Calculations with PBEsol in the unnamed plane-wave code were carried out for 6 crystals with the cubic perovskite structure that contain fluorine. The table gives the resulting bulk moduli. The mean atomic mass is derived from the formula alone and does not come from the calculations.

<table>
<tr><th>crystal</th><th>mean atomic mass (u)</th><th>bulk modulus (GPa)</th></tr>
<tr><td>KNiF3</td><td>31.0</td><td>85</td></tr>
<tr><td>RbMnF3</td><td>39.5</td><td>69</td></tr>
<tr><td>TlCdF3</td><td>74.8</td><td>67</td></tr>
<tr><td>CsCdF3</td><td>60.5</td><td>62</td></tr>
<tr><td>CsPbF3</td><td>79.4</td><td>44</td></tr>
<tr><td>CsSrF3</td><td>55.5</td><td>44</td></tr>
</table>

Taking the 3 crystals that contain caesium as a group gives a mean bulk modulus of 50 GPa, compared with 74 GPa for the rest of the table. A higher bulk modulus generally goes together with a lower mean atomic mass in this table. The tendency does not hold for TlCdF3 and CsSrF3. Although the bulk modulus of TlCdF3 is higher (67 GPa, compared with 44 GPa), its mean atomic mass of 74.8 u is higher than the 55.5 u of CsSrF3.